## Table of Debye temperature and maximum zone-centre phonon frequency without LO shift for crystals of space group Pmm2

For 10 crystals of space group Pmm2, the Debye temperature and maximum zone-centre phonon frequency without LO shift were calculated at the SevenNet-l3i5 level using SevenNet. The results are collected in the following table.

| crystal | elastic Debye temperature (K) | max. phonon at Γ, no LO shift (cm⁻¹) |
|---|---|---|
| VMoN2 | 657.05 | 625.45 |
| Ba2SrZr3O9 | 499.52 | 727.07 |
| Sr2ZrSnO6 | 462.46 | 741.83 |
| Ti2VWSi4 | 426.26 | 397.32 |
| MnFe3CoPd3 | 343.29 | 295.23 |
| HfTiW2Si4 | 302.81 | 386.13 |
| NaYZr2O6 | 254.49 | 734.55 |
| AgIrW2 | 253.70 | 227.22 |
| ZnCoPdPt | 243.43 | 183.45 |
| Cd4Te3S | 161.84 | 229.46 |

Crystals with a higher maximum zone-centre phonon frequency without LO shift tend to have a higher Debye temperature as well. An exception: NaYZr2O6 has a higher maximum zone-centre phonon frequency without LO shift than Ti2VWSi4 (734.55 cm⁻¹ and 397.32 cm⁻¹), but the Debye temperature of NaYZr2O6, 254.49 K, is lower than that of Ti2VWSi4, 426.26 K. The highest maximum zone-centre phonon frequency without LO shift in the table belongs to Sr2ZrSnO6, with 741.83 cm⁻¹. The lowest belongs to ZnCoPdPt, with 183.45 cm⁻¹.